**Table of crystals that contain oxygen with mean nearest-neighbour distance and minimum direct gap**

We calculate mean nearest-neighbour distance and minimum direct gap for 8 crystals that contain oxygen with WC, running GPAW 26.7.0, and list the results below. The mean atomic mass follows from the formula of each crystal and is no output of the calculations.

| crystal | structure | mean nearest-neighbour distance (Å) | mean atomic mass (u) | minimum direct gap (eV) |
|---|---|---|---|---|
| SnO2 | P4_2/nmc | 2.028 | 50.2 | 1.10 |
| Ba3CdO4 | Amm2 | 2.455 | 73.5 | 0.21 |
| SnSiO4 | P-6m2 | 1.692 | 35.1 | 2.83 |
| ScSbO4 | Cmmm | 1.995 | 38.5 | 1.66 |
| Ba2ZrPbO6 | Fm-3m | 2.261 | 66.9 | 2.44 |
| PbZrO3 | cubic perovskite | 2.238 | 69.3 | 2.32 |
| AlInO3 | P6_3/mmc | 1.943 | 38.0 | 2.61 |
| GeSnO3 | cubic perovskite | 2.165 | 47.9 | 2.40 |

The minimum direct gap and the mean atomic mass tend to move in opposite directions: a larger minimum direct gap usually comes with a lower mean atomic mass. Not every pair follows the pattern. For Ba2ZrPbO6 and ScSbO4, the minimum direct gaps are 2.44 eV and 1.66 eV, so Ba2ZrPbO6 has the larger minimum direct gap, yet the mean atomic masses are 66.9 u and 38.5 u, and the mean atomic mass of Ba2ZrPbO6 is the higher one. The minimum direct gap is largest for SnSiO4 (2.83 eV) and smallest for Ba3CdO4 (0.21 eV). A close match in minimum direct gap (2.44 eV for Ba2ZrPbO6, 2.40 eV for GeSnO3) goes with a clear difference in mean atomic mass (66.9 u against 47.9 u).